The table lists mean nearest-neighbour distance and density of states near the Fermi level for 9 crystals that contain indium. All values are calculated with TM in VASP.

| crystal | structure | mean nearest-neighbour distance (Å) | DOS within 0.2 eV of the Fermi level (states/eV per atom) |
|---|---|---|---|
| MgInSb | half-Heusler | 3.02 | 0.4 |
| InSb | R-3m | 3.00 | 0.6 |
| In2Cu2SnSb | P-4m2 | 2.73 | 0.3 |
| In3NiPd | P3m1 | 2.68 | 0.3 |
| InNiSn | half-Heusler | 2.65 | 0.3 |
| V2In | I4/mmm | 2.63 | 0.7 |
| Hf2InC | P6_3/mmc | 2.47 | 0.2 |
| Hf2InC | R3m | 2.47 | 0.2 |
| LuAl2InO6 | P4/mmm | 1.98 | 0.1 |

Mostly, a crystal with a higher density of states near the Fermi level also has a larger mean nearest-neighbour distance. An exception is V2In: its density of states near the Fermi level is higher than that of In2Cu2SnSb (0.7 states/eV per atom against 0.3 states/eV per atom), yet its mean nearest-neighbour distance is smaller (2.63 Å against 2.73 Å). MgInSb has the largest mean nearest-neighbour distance (3.02 Å), and LuAl2InO6 has the smallest mean nearest-neighbour distance (1.98 Å).